We calculated the Fermi velocity and density of states near the Fermi level of 7 crystals that contain tungsten with SCAN, using GPAW. The results are given in the table. All structures were first relaxed with PBE. The mean atomic mass follows directly from the formula and was not calculated.

```
crystal    structure  mean Fermi velocity (×10⁵ m/s)  mean atomic mass (u)  DOS within 0.2 eV of the Fermi level (states/eV per atom)
TaW2          I4/mmm                            8.21                182.88                                                      0.359
NbW2          I4/mmm                            8.38                153.53                                                      0.378
W2Ge          I4/mmm                            4.56                146.77                                                      0.777
WMo             Cmmm                            8.22                139.90                                                      0.476
TaWMo2          P2/m                            7.65                139.17                                                      0.389
TiW2          I4/mmm                            4.21                138.52                                                      0.945
WN       zinc blende                            4.91                 98.92                                                      0.908
```

The density of states near the Fermi level is highest for TiW2 and lowest for TaW2. The density of states near the Fermi level tends to be lower in crystals whose mean atomic mass is higher. The tendency does not hold for W2Ge and TaWMo2. Although the mean atomic mass of W2Ge is higher (146.77 u against 139.17 u), its density of states near the Fermi level is higher (0.777 states/eV per atom against 0.389 states/eV per atom). TaWMo2 and TiW2 have nearly the same mean atomic mass, 139.17 u and 138.52 u. Their densities of states near the Fermi level differ clearly, 0.389 states/eV per atom against 0.945 states/eV per atom.